Here we turn to 14 crystals of two elements. Their mean nearest-neighbour distance and density, as listed in the table, come from calculations with PET-OMAD-S performed in UPET.

| crystal | structure | mean nearest-neighbour distance (Å) | density (g/cm³) |
|---|---|---|---|
| Li2Se | Pn-3m | 2.357 | 1.911 |
| Si3Sn2 | Imm2 | 2.508 | 4.226 |
| SrF2 | P-62m | 2.478 | 4.860 |
| GaP | NiAs type | 2.559 | 4.996 |
| Ge3Sn | Cm | 2.510 | 5.458 |
| PbI2 | rutile | 3.188 | 5.689 |
| Sb4C3 | R-3m | 2.254 | 6.720 |
| V8Au | I4/mmm | 2.518 | 8.340 |
| MoSn2 | P6_222 | 2.872 | 9.670 |
| CuAg | P4/nmm | 2.565 | 10.155 |
| CuRh | P3m1 | 2.562 | 10.942 |
| AlW3 | Immm | 2.666 | 15.629 |
| TaW | P4/mmm | 2.770 | 18.225 |
| Au3Pt5 | I4/mmm | 2.796 | 20.749 |

Within this set, PbI2 shows the largest mean nearest-neighbour distance and Sb4C3 the smallest. The table shows a general tendency for the mean nearest-neighbour distance to rise with the density, even if individual crystals depart from it. The tendency is not without exceptions. Thus CuRh has a higher density than PbI2 (10.942 g/cm³ against 5.689 g/cm³), yet its mean nearest-neighbour distance is smaller: 2.562 Å compared with 3.188 Å.